**Computed mean nearest-neighbour distance, formation energy and density for crystals that contain zirconium**

Runs in GPAW with LDA gave the mean nearest-neighbour distance, formation energy and density of the 12 crystals that contain zirconium listed in the table. Unlike the other columns, the mean atomic mass followed directly from the formula. Not all of these crystals have necessarily been made. Some exist only on paper, and the calculations did not decide the question.

```
crystal	structure	mean nearest-neighbour distance (Å)	formation energy (eV/atom)	density (g/cm³)	mean atomic mass (u)
Ca2ZrTiO6	P4/mmm	2.09	-3.45	4.282	32
ZrSiGe2	P-4m2	2.45	0.35	4.607	66
Cs2ZrF6	P-3m1	2.20	-3.66	4.949	52
Zr2TiC3	I4/mmm	2.20	-0.87	6.355	44
ZrO2	P4_2/nmc	2.05	-3.87	6.388	41
Zr2Ge2SeS	P4mm	2.65	-1.26	6.923	73
Zr5Te2Se2	C2/m	2.76	-1.11	7.287	97
ZrNb3C4	Pm-3m	2.23	-0.74	7.798	52
ZrHfNi4Si4	Cmmm	2.35	-0.88	7.865	62
ZrHfTi2N4	P2/m	2.13	-2.12	8.495	53
ZrWC2	P-6m2	2.19	-0.50	11.347	75
ZrIr3	Cu3Au type	2.76	-0.75	18.672	167
```

Crystals with a higher mean atomic mass mostly had a larger mean nearest-neighbour distance as well. ZrWC2 and ZrNb3C4 were one exception. Although ZrWC2 had the higher mean atomic mass (75 u, against 52 u for ZrNb3C4), its mean nearest-neighbour distance of 2.19 Å was smaller than the 2.23 Å of ZrNb3C4.